### The mean nearest-neighbour distance, elastic constant C44, elastic constant C33 and density of crystals that contain magnesium

The table below lists the mean nearest-neighbour distance, elastic constant C44, elastic constant C33 and density of 9 crystals that contain magnesium, as calculated with PET-MAD-S 1.6 in UPET.

```
crystal	structure	mean nearest-neighbour distance (Å)	C44 (GPa)	C33 (GPa)	density (g/cm³)
Mg2PI	P3m1	2.65	8.7	95.92	3.4
Mg4TeSe3	P3m1	2.60	13.9	69.64	3.4
MgZnCd2Te4	P-4m2	2.76	20.7	53.84	5.2
MgZn2CdS4	P3m1	2.38	19.1	118.84	3.8
Mg3Hg2Se5	I-4m2	2.61	24.2	57.66	5.2
MgCd4S5	I-4	2.50	24.9	72.01	4.3
Mg4V2O9	P-3c1	1.88	59.2	297.55	3.8
MgCdHgTe3	P3m1	2.82	7.6	60.83	5.7
MgZrN2	P3m1	2.08	35.9	345.22	4.7
```

Of the crystals in the table, Mg4V2O9 had the highest elastic constant C44, at 59.2 GPa, and MgCdHgTe3 the lowest, at 7.6 GPa. The table showed a tendency for the mean nearest-neighbour distance to be smaller in crystals where the elastic constant C44 was higher. One exception was MgZnCd2Te4, whose elastic constant C44 of 20.7 GPa was higher than the 13.9 GPa of Mg4TeSe3, while its mean nearest-neighbour distance, 2.76 Å, was larger than that of Mg4TeSe3, 2.60 Å.